# Calculated bulk modulus, Poisson's ratio and mean nearest-neighbour distance for crystals of space group P-4m2

The table lists 14 crystals of space group P-4m2 with their bulk modulus, Poisson's ratio and mean nearest-neighbour distance. I calculated all values with PBE+D3(BJ) in CP2K.

| crystal | bulk modulus (GPa) | Poisson's ratio | mean nearest-neighbour distance (Å) |
|---|---|---|---|
| B2PN | 225.8 | 0.13 | 1.7295 |
| B2SbAs | 115.9 | 0.15 | 2.1387 |
| AlBAs2 | 91.3 | 0.22 | 2.2187 |
| GaAlN2 | 188.2 | 0.25 | 1.9099 |
| GeSn2C | 69.3 | 0.26 | 2.3767 |
| Al2SbAs | 61.8 | 0.27 | 2.5287 |
| InBAs2 | 76.2 | 0.27 | 2.2832 |
| AlInAs2 | 63.0 | 0.28 | 2.5157 |
| AlInB2Sb4 | 67.0 | 0.28 | 2.4515 |
| AlInP2 | 75.8 | 0.28 | 2.4205 |
| CdSnAs2 | 52.1 | 0.32 | 2.6419 |
| Cd6SeS5 | 57.5 | 0.38 | 2.5551 |
| CdHgS2 | 57.7 | 0.38 | 2.5496 |
| CdHgTeS | 47.8 | 0.40 | 2.6474 |

On the whole, a higher bulk modulus mostly comes with a smaller mean nearest-neighbour distance here. AlInP2 and GeSn2C do not fit the tendency. With 75.8 GPa against 69.3 GPa, AlInP2 has the higher bulk modulus, while its mean nearest-neighbour distance of 2.4205 Å is larger than the 2.3767 Å of GeSn2C. I find the highest bulk modulus for B2PN (225.8 GPa) and the lowest for CdHgTeS (47.8 GPa).